### Volume per atom and lattice parameter c calculated for crystals of the NiAs type

For 16 crystals of the NiAs type, the volume per atom and lattice parameter c were calculated with MACE-MPA-0 using MACE, and the results are collected in the table. No calculation was needed for the mean atomic mass, which followed from the formula.

```
crystal  volume per atom (Å³)   c (Å)  mean atomic mass (u)
NiSi                     12.7  4.8602                    43
FeGe                     13.2  7.0161                    64
VS                       13.2  5.9808                    42
CrGe                     13.9  7.0859                    62
MoS                      14.5  7.2105                    64
CoSe                     15.0  5.1791                    69
TaP                      15.3  6.6169                   106
TaS                      15.5  6.6185                   107
NbP                      15.8  6.5854                    62
RuAs                     16.1  5.7310                    88
IrAs                     16.7  5.4327                   134
NiSn                     17.7  5.1360                    89
SiSn                     23.1  7.0080                    73
CrTe                     23.3  6.3876                    90
ScTe                     25.6  6.9987                    86
PbTe                     35.8  7.8609                   167
```

In this set, the volume per atom was largest for PbTe, with 35.8 Å³, and smallest for NiSi, with 12.7 Å³. On the whole, the mean atomic mass was higher where the volume per atom was larger, although the tendency was not strict. SiSn did not follow this tendency. Its volume per atom was larger than that of TaP (23.1 Å³ against 15.3 Å³), yet its mean atomic mass was lower, at 73 u against 106 u. The 3 crystals that contain tellurium had a mean volume per atom of 28.2 Å³, against 15.6 Å³ for the remaining crystals.